Below are the surface energy and mean nearest-neighbour distance of 11 films that contain oxygen, all calculated in SevenNet at the SevenNet-l3i5+D3(BJ) level.

| crystal | crystal structure | film | surface energy (J/m²) | mean nearest-neighbour distance (Å) |
|---|---|---|---|---|
| RbAuO2(100) | Cmcm | 7.1 Å | 0.3 | 2.212 |
| In2O3(10-11) | R-3c | 9.1 Å | 1.7 | 2.085 |
| BaTa2O6(100) | Pbam | 12.2 Å | 1.0 | 2.015 |
| CdPdO3(010) | Cc | 14.2 Å | 0.6 | 1.997 |
| Sc2O3(11-20) | R3m | 6.8 Å | 1.3 | 1.989 |
| YTaO4(010) | P2/c | 5.5 Å | 0.8 | 1.955 |
| Zn2CdO3(010) | Imm2 | 5.0 Å | 1.1 | 1.946 |
| InCuO2(11-20) | P6_3/mmc | 6.6 Å | 1.0 | 1.905 |
| CsNa2BO3(100) | Pmmn | 5.9 Å | 0.6 | 1.839 |
| KSrCO3F(11-20) | P-6m2 | 7.8 Å | 0.6 | 1.834 |
| AlGaO3(100) | C2/m | 11.8 Å | 0.7 | 1.814 |

Of all entries, RbAuO2(100) has the largest mean nearest-neighbour distance, at 2.212 Å, while AlGaO3(100) has the smallest, at 1.814 Å. The surface energy does not follow the mean nearest-neighbour distance in any clear way here. With mean nearest-neighbour distance 1.997 Å for CdPdO3(010) and 1.989 Å for Sc2O3(11-20), the two are close, yet their surface energies differ clearly: 0.6 J/m² against 1.3 J/m².